Computed change in volume per atom and substitution energy for point defects in crystals that contain tin

The table below lists the change in volume per atom and substitution energy of 7 point defects in crystals that contain tin, all calculated with PBEsol in the unnamed plane-wave code.

\begin{tabular}{lrrrr}
\hline
crystal & crystal structure & defect & change in volume (\%) & substitution energy (eV) \\
\hline
ThSnI6 & P-31c & Zr-doped, cell of 32 atoms & -2.31 & 1.446 \\
Cu4SnP10 & R3m & Ge-doped, cell of 30 atoms & -0.35 & 1.045 \\
Ti2Sn & P6\_3/mmc & Bi-doped, cell of 36 atoms & 0.50 & 0.908 \\
AuSn & NiAs type & Be-doped, cell of 32 atoms & -1.01 & 0.884 \\
Ga4SnSb2Se & I-42m & Bi-doped, cell of 40 atoms & 0.55 & 0.400 \\
SnTe & rock salt & Cl-doped, cell of 32 atoms & -0.22 & -0.079 \\
Si5Sn3 & Amm2 & Ga-doped, cell of 32 atoms & -1.58 & -0.423 \\
\hline
\end{tabular}

For these crystals, the change in volume per atom and the substitution energy appear to be unrelated. The substitution energy ranges from −0.423 eV for Ga-doped Si5Sn3 to 1.446 eV for Zr-doped ThSnI6.

All defects are taken to be neutral. Their energies are given for atoms exchanged with the pure elements.